We computed mean nearest-neighbour distance, density and formation energy with PBEsol in GPAW 26.7.0 for 8 crystals of space group C2/m, and the table gives the results. The mean atomic mass simply comes from the formula and is not an output of the calculations.

```
crystal,mean nearest-neighbour distance (Å),density (g/cm³),formation energy (eV/atom),mean atomic mass (u)
HfGe3O8,1.92,7.09,-2.14,43.70
Sc5Al2N7,2.14,4.30,-1.78,26.91
Zr3MoC4,2.25,7.28,-0.72,52.21
In2P3,2.40,4.74,0.09,64.51
Cd6Te2Se3S,2.77,7.09,-0.39,99.89
In3Cu,2.79,7.94,0.08,102.00
Ta10NbV,2.79,15.59,0.02,162.78
Sn4Te2SeS,2.97,6.30,-0.35,105.13
```

- For the mean nearest-neighbour distance, the extremes are Sn4Te2SeS (2.97 Å) and HfGe3O8 (1.92 Å).
- On the whole, the mean atomic mass follows the mean nearest-neighbour distance: a crystal with a larger mean nearest-neighbour distance usually has a higher mean atomic mass.
- The tendency does not hold for Sc5Al2N7 compared with HfGe3O8. Although the mean nearest-neighbour distance of Sc5Al2N7 is larger, at 2.14 Å against 1.92 Å, its mean atomic mass of 26.91 u is lower than the 43.70 u of HfGe3O8.
- For Cd6Te2Se3S the mean nearest-neighbour distance is 2.77 Å, for Ta10NbV it is 2.79 Å, which is nearly the same. The mean atomic mass, however, is 99.89 u for Cd6Te2Se3S and 162.78 u for Ta10NbV.